Poisson's ratio, electron–phonon coupling constant and elastic constant C11 calculated for crystals that contain molybdenum

The following table summarizes the Poisson's ratio, electron–phonon coupling constant and elastic constant C11 of 7 crystals that contain molybdenum, as calculated with the unnamed code at the PBEsol level.

| crystal | structure | Poisson's ratio | electron–phonon coupling λ | C11 (GPa) |
|---|---|---|---|---|
| TiTa2Mo3 | P4/mmm | 0.3837 | 0.65 | 340 |
| TaNbMo | P3m1 | 0.3649 | 0.52 | 308 |
| TiMo2 | CdI2 type | 0.3489 | 0.50 | 313 |
| WMoC | R3m | 0.3062 | 0.45 | 520 |
| Al2W3Mo3 | R32 | 0.2676 | 0.37 | 432 |
| Nb2Mo2CN3 | P3m1 | 0.2258 | 0.35 | 606 |
| TiNbRhMo | F-43m | 0.3112 | 0.29 | 399 |

Among the crystals considered, TiTa2Mo3 has the largest electron–phonon coupling constant, at 0.65, while the smallest electron–phonon coupling constant, 0.29, is obtained for TiNbRhMo. A tendency for the electron–phonon coupling constant to be larger in crystals whose Poisson's ratio is higher can be seen in the table. Contrary to this tendency, TiNbRhMo has a higher Poisson's ratio than Al2W3Mo3 (0.3112 against 0.2676), while its electron–phonon coupling constant is smaller (0.29 against 0.37). When the crystals are grouped, the 3 that contain niobium show a mean electron–phonon coupling constant of 0.39, while the remainder show 0.49. A similar Poisson's ratio does not imply a similar electron–phonon coupling constant, as shown by WMoC (0.3062, 0.45) and TiNbRhMo (0.3112, 0.29).